### Reading a table of crystals of space group C222 that contain oxygen: minimum direct gaps

The minimum direct gaps of 9 crystals of space group C222 that contain oxygen appear in the table that follows. They come from calculations with r2SCAN, carried out in VASP 6.6.1. The crystal structures had been relaxed beforehand with PBE. Unlike the other columns, the mean atomic mass needs no calculation beyond the formula itself.

| crystal | mean atomic mass (u) | minimum direct gap (eV) |
|---|---|---|
| Sn2CO6 | 38 | 2.10 |
| ZrHfTi2O8 | 41 | 2.60 |
| HfTi3O8 | 38 | 2.63 |
| Ge2SnO6 | 40 | 2.99 |
| Zr3TiO8 | 37 | 3.32 |
| Ti2CO6 | 23 | 3.49 |
| TiSi3O8 | 22 | 3.57 |
| Ti2GeO6 | 29 | 4.09 |
| ZrTi2O6 | 31 | 4.19 |

As a general tendency, where the mean atomic mass is higher, the minimum direct gap is smaller. Compare ZrTi2O6 with Ti2CO6. The mean atomic mass of ZrTi2O6 is higher (31 u against 23 u), while its minimum direct gap is larger (4.19 eV against 3.49 eV). Of all the crystals listed, ZrTi2O6 has the largest minimum direct gap (4.19 eV) and Sn2CO6 the smallest (2.10 eV).